Computed band gaps of crystals that contain zinc

The table holds calculated band gaps. It covers 13 crystals that contain zinc. The method is r2SCAN, and the program is VASP. Geometries were taken from a PBEsol relaxation done beforehand. Mean atomic masses were not calculated by the method. They are taken from the formula.

| crystal | structure | band gap (eV) | mean atomic mass (u) |
|---|---|---|---|
| ZnCdHg2Te4 | Cm | 0.309 | 136.17 |
| ZnNiAuRh | F-43m | 0.000 | 105.99 |
| Zr6ZnPt | Pm-3 | 0.000 | 100.98 |
| Zn2FeW | P4/mmm | 0.000 | 92.61 |
| BaZn2AsP | P3m1 | 0.782 | 74.80 |
| LiLaZn4Ge4 | P4mm | 0.000 | 69.79 |
| Hf4Zn3SnO12 | Im-3 | 4.031 | 61.04 |
| SrCaZnN2 | Cmcm | 1.198 | 44.22 |
| MgZn4O5 | Cm | 1.591 | 36.58 |
| MgZn3O4 | Cm | 1.803 | 35.56 |
| ZnBe2CdO4 | Pm | 1.995 | 32.48 |
| Li2ZnGeO4 | C2/m | 3.316 | 26.99 |
| Mg3ZnO4 | C2/m | 4.016 | 25.29 |

The 6 crystals that contain oxygen have a mean band gap of 2.792 eV. The others have a mean of 0.327 eV. Where the band gap is larger, the mean atomic mass is usually lower. Compare Hf4Zn3SnO12 with MgZn3O4. The band gap of Hf4Zn3SnO12, 4.031 eV, is larger than the 1.803 eV of MgZn3O4. The mean atomic mass of Hf4Zn3SnO12, 61.04 u, is higher than the 35.56 u of MgZn3O4. This goes against the tendency. A further case runs against the tendency. For ZnCdHg2Te4, the band gap is 0.309 eV, and for Zn2FeW it is 0.000 eV. The mean atomic mass of ZnCdHg2Te4 is higher, at 136.17 u compared to 92.61 u for Zn2FeW.